For 10 crystals of space group R-3m, maximum atomic spin moment and density of states near the Fermi level were calculated with LDA, using CP2K 2026.2. The results are tabulated below. Geometry came from a prior PBEsol relaxation. Mean atomic mass follows directly from composition and needs no calculation.

| crystal | max. spin moment of an atom (μB) | mean atomic mass (u) | DOS within 0.2 eV of the Fermi level (states/eV per atom) |
|---|---|---|---|
| Cr6GaSi | 0.0 | 51 | 1.03 |
| Zr3CrN4 | 0.0 | 48 | 0.92 |
| Co3Ge2S2 | 0.2 | 55 | 0.64 |
| NaNiO2 | 0.7 | 28 | 0.56 |
| AlCo | 0.7 | 43 | 0.92 |
| FeCo | 2.5 | 57 | 1.08 |
| Mn2GaCo4Si | 3.0 | 55 | 0.40 |
| Mn2GaCo4Ge | 3.1 | 61 | 0.43 |
| Mn2GaCo4Sn | 3.2 | 67 | 0.49 |
| Mn2GaCo4Pb | 3.2 | 78 | 0.52 |

Mean maximum atomic spin moment: 3.1 μB for the 4 crystals that contain manganese, 0.7 μB for the rest. A higher mean atomic mass generally goes with a larger maximum atomic spin moment, though not in every case. The tendency does not hold for Cr6GaSi and NaNiO2. Despite a higher mean atomic mass (51 u against 28 u), Cr6GaSi has a smaller maximum atomic spin moment, 0.0 μB against 0.7 μB.